### Bulk modulus, Poisson's ratio and Young's modulus of crystals that contain iron

Listed here are the bulk modulus, Poisson's ratio and Young's modulus of 10 crystals that contain iron. All values were obtained from EAM calculations run in LAMMPS.

```json
[
  {"crystal": "Fe7NiPt8", "structure": "Cmmm", "bulk modulus (GPa)": 212.8, "Poisson's ratio": 0.377, "Young's modulus (GPa)": 156.52},
  {"crystal": "Fe3Ni4Pt", "structure": "Pmmm", "bulk modulus (GPa)": 164.2, "Poisson's ratio": 0.344, "Young's modulus (GPa)": 153.65},
  {"crystal": "Fe2Ni3Pt3", "structure": "P-4m2", "bulk modulus (GPa)": 195.1, "Poisson's ratio": 0.375, "Young's modulus (GPa)": 145.92},
  {"crystal": "Fe2Ni3Pt3", "structure": "P4mm", "bulk modulus (GPa)": 186.7, "Poisson's ratio": 0.370, "Young's modulus (GPa)": 145.24},
  {"crystal": "FeCo2Pd", "structure": "P2/m", "bulk modulus (GPa)": 165.8, "Poisson's ratio": 0.355, "Young's modulus (GPa)": 144.55},
  {"crystal": "Fe3Co3Ni2", "structure": "Pmmm", "bulk modulus (GPa)": 151.3, "Poisson's ratio": 0.347, "Young's modulus (GPa)": 138.57},
  {"crystal": "Fe3CoNi2", "structure": "C2/m", "bulk modulus (GPa)": 139.6, "Poisson's ratio": 0.346, "Young's modulus (GPa)": 129.20},
  {"crystal": "FePd", "structure": "P-3m1", "bulk modulus (GPa)": 148.0, "Poisson's ratio": 0.356, "Young's modulus (GPa)": 127.69},
  {"crystal": "FePd", "structure": "NiAs type", "bulk modulus (GPa)": 160.1, "Poisson's ratio": 0.367, "Young's modulus (GPa)": 127.38},
  {"crystal": "Fe3Pt", "structure": "Cu3Au type", "bulk modulus (GPa)": 159.0, "Poisson's ratio": 0.395, "Young's modulus (GPa)": 100.48}
]
```

Of all entries, Fe7NiPt8 has the highest Young's modulus, at 156.52 GPa, while Fe3Pt has the lowest Young's modulus, at 100.48 GPa. A higher bulk modulus mostly goes together with a higher Young's modulus in this table.

A counterexample is given by Fe3Pt and Fe3CoNi2. Although Fe3Pt has the higher bulk modulus (159.0 GPa against 139.6 GPa), a lower Young's modulus is obtained for it (100.48 GPa against 129.20 GPa). The Young's modulus of FePd (NiAs type) (127.38 GPa) and that of Fe3Pt (100.48 GPa) differ clearly, even though their bulk modulus is almost the same (160.1 GPa and 159.0 GPa).